Calculated maximum gap near the Fermi level and maximum shift of a host atom of copper interstitials

Calculated with GFN1-xTB in tblite 0.8.0, the maximum gap near the Fermi level and maximum shift of a host atom of 15 copper interstitials are collected in the table below.

```
crystal    crystal structure                                                                       defect  max. gap near the Fermi level (eV)  max. shift of a host atom (Å)
W4Se7S                  P3m1                                            Cu interstitial, cell of 37 atoms                                0.54                           0.51
W3MoSe3S5               P3m1                                            Cu interstitial, cell of 37 atoms                                0.65                           0.48
W2SeS3                  P3m1    Cu interstitial, +1% biaxial strain in the (0001) plane, cell of 25 atoms                                0.40                           0.35
GeC                   P6_3mc                                            Cu interstitial, cell of 33 atoms                                2.30                           0.33
ZrS2               CdI2 type  Cu interstitial, −4.5% biaxial strain in the (0001) plane, cell of 28 atoms                                0.66                           0.31
Ge                  P4_32_12                                            Cu interstitial, cell of 25 atoms                                0.41                           0.29
AgBr               rock salt                                            Cu interstitial, cell of 33 atoms                                1.60                           0.25
Si5PbC6                 P3m1                                            Cu interstitial, cell of 37 atoms                                0.72                           0.25
WSeS                   P-3m1  Cu interstitial, +1.5% biaxial strain in the (0001) plane, cell of 25 atoms                                1.06                           0.18
Si4SnC5                   Cm                                            Cu interstitial, cell of 31 atoms                                1.69                           0.17
B4AsP3                  Amm2                                            Cu interstitial, cell of 33 atoms                                1.68                           0.16
BP                  wurtzite                                            Cu interstitial, cell of 37 atoms                                2.05                           0.14
GeSiC2                   R3m                                            Cu interstitial, cell of 29 atoms                                0.54                           0.11
SiC                   P6_3mc  Cu interstitial, +3.6% biaxial strain in the (0001) plane, cell of 33 atoms                                2.23                           0.09
Si2Ge                   Imm2                                            Cu interstitial, cell of 31 atoms                                0.24                           0.06
```

- At the top of the maximum gap near the Fermi level range sits the Cu interstitial in GeC with 2.30 eV. At the bottom is the Cu interstitial in Si2Ge with 0.24 eV.
- Across these crystals, maximum gap near the Fermi level shows no clear dependence on maximum shift of a host atom.
- Of the crystals in the table, 5 contain sulfur. Their mean maximum gap near the Fermi level is 0.66 eV, compared with 1.35 eV for the remainder.